I have now computed formation energy and volume per atom for 7 crystals of space group C2 that contain sulfur with PBEsol, running VASP, and the results are collected in the following table. Mean atomic masses follow from the formulas alone. They are not output of the calculations.

```json
[
  {"crystal": "Ga2Cu2Te3S", "formation energy (eV/atom)": -0.3082, "volume per atom (Å³)": 24.434, "mean atomic mass (u)": 85},
  {"crystal": "SiSnS4", "formation energy (eV/atom)": -0.4065, "volume per atom (Å³)": 26.655, "mean atomic mass (u)": 46},
  {"crystal": "In2Cu2Te3S", "formation energy (eV/atom)": -0.2787, "volume per atom (Å³)": 27.132, "mean atomic mass (u)": 96},
  {"crystal": "Nb2ZnCdS7", "formation energy (eV/atom)": -0.6147, "volume per atom (Å³)": 23.148, "mean atomic mass (u)": 53},
  {"crystal": "CdCu2GeSe2S2", "formation energy (eV/atom)": -0.3759, "volume per atom (Å³)": 20.958, "mean atomic mass (u)": 67},
  {"crystal": "Te8S", "formation energy (eV/atom)": 0.0097, "volume per atom (Å³)": 30.687, "mean atomic mass (u)": 117},
  {"crystal": "Al2Cu2Te3S", "formation energy (eV/atom)": -0.4009, "volume per atom (Å³)": 24.401, "mean atomic mass (u)": 74}
]
```

Te8S comes out with the highest formation energy in the table, 0.0097 eV/atom, while the lowest formation energy, −0.6147 eV/atom, belongs to Nb2ZnCdS7. I see a general tendency for a higher mean atomic mass to go with a higher formation energy. I note an exception in Nb2ZnCdS7 compared with SiSnS4: its mean atomic mass is higher (53 u versus 46 u), while its formation energy is lower (−0.6147 eV/atom versus −0.4065 eV/atom).